Calculated maximum gap near the Fermi level and maximum atomic spin moment: point defects in crystals that contain oxygen

Calculations with PBEsol in the unnamed code gave maximum gap near the Fermi level and maximum atomic spin moment for 8 point defects in crystals that contain oxygen. The table collects the results.

| crystal | crystal structure | defect | max. gap near the Fermi level (eV) | max. spin moment of an atom (μB) |
|---|---|---|---|---|
| Al2O3 | R-3 | Al vacancy (site 1 of 3), cell of 69 atoms | 5.5 | 0.28 |
| YAlO3 | Pnma | Zn-doped, cell of 40 atoms | 5.4 | 0.14 |
| HfO2 | Pca2_1 | 25% Y | 4.3 | 0.25 |
| Li2TaNbO6 | R3 | Zr-doped, cell of 40 atoms | 3.5 | 0.09 |
| CaV2O6 | C2/m | Sn-doped, cell of 27 atoms | 2.5 | 0.66 |
| Ti2SnO6 | C2 | H interstitial, cell of 37 atoms | 2.3 | 0.12 |
| SnSiO4 | C222_1 | Sb-doped, cell of 24 atoms | 1.5 | 0.19 |
| MgVO3 | Cmcm | Bi-doped, cell of 40 atoms | 1.3 | 0.77 |

Across this table, knowing the maximum atomic spin moment of a crystal says little about its maximum gap near the Fermi level. Of the crystals in the table, Bi-doped MgVO3 has the largest maximum atomic spin moment, at 0.77 μB. The smallest maximum atomic spin moment belongs to Zr-doped Li2TaNbO6, at 0.09 μB.